### Calculated band gap and energy above the bulk for single layers

For 11 single layers, the band gap and energy above the bulk were computed at the PBE+D3 level with SIESTA 5.4.2. The values are given in the table.

```
crystal,band gap (eV),energy above the bulk (J/m²)
MgBr2,5.130,0.262
ZnIn2S4,0.000,0.704
CaCdCl4,4.260,0.260
GaS,2.586,0.337
Sb4SeS5,0.712,0.343
InBi2SbTe6,0.403,0.400
BaSnF4,4.443,0.289
GeSnSb4Te8,0.225,0.450
Sn4Se3S5,0.983,0.368
Sb2S3,0.767,0.383
InAgI4,0.695,0.247
```

The band gap tended to fall as the energy above the bulk rose. The tendency did not hold for GaS compared with InAgI4: with a higher energy above the bulk (0.337 J/m² against 0.247 J/m²), GaS had a larger band gap, 2.586 eV against 0.695 eV.